Calculated values of density of states near the Fermi level, volume per atom and density across crystals that contain niobium

Using SIESTA 5.4.2 at the LDA level, we calculated the density of states near the Fermi level, volume per atom and density of 11 crystals that contain niobium. The results are tabulated below. The mean atomic mass is derived from the formula alone and is included for reference.

| crystal | structure | DOS within 0.2 eV of the Fermi level (states/eV per atom) | mean atomic mass (u) | volume per atom (Å³) | density (g/cm³) |
|---|---|---|---|---|---|
| NbSbS4 | P-6m2 | 0.7 | 57.15 | 19.5 | 4.87 |
| ZrNb3Si4 | Pmm2 | 0.5 | 60.29 | 15.8 | 6.35 |
| ZrNb3Si4 | Pm | 0.5 | 60.29 | 15.4 | 6.49 |
| Ta3NbSi4 | Pmm2 | 0.4 | 93.51 | 15.3 | 10.14 |
| TiNbSi2 | Cmmm | 0.5 | 49.24 | 14.7 | 5.58 |
| NbAlWC | P-3m1 | 0.4 | 78.93 | 13.5 | 9.73 |
| CaNb2PbO6 | P4/mmm | 0.3 | 52.91 | 12.6 | 6.96 |
| KNbCdWO6 | F-43m | 0.3 | 52.42 | 12.0 | 7.23 |
| HfNbCN | R3m | 0.3 | 74.35 | 11.1 | 11.09 |
| Nb4CN3 | Cmmm | 0.4 | 53.21 | 10.6 | 8.34 |
| TaNbN2 | Pmm2 | 0.1 | 75.47 | 10.5 | 11.97 |

Of the crystals listed, NbSbS4 has the largest volume per atom (19.5 Å³) and TaNbN2 the smallest (10.5 Å³). There is a broad tendency for a higher density of states near the Fermi level to go with a larger volume per atom. Compare Nb4CN3 with CaNb2PbO6: the former has the higher density of states near the Fermi level, at 0.4 states/eV per atom against 0.3 states/eV per atom, but its volume per atom of 10.6 Å³ is smaller than the 12.6 Å³ of CaNb2PbO6.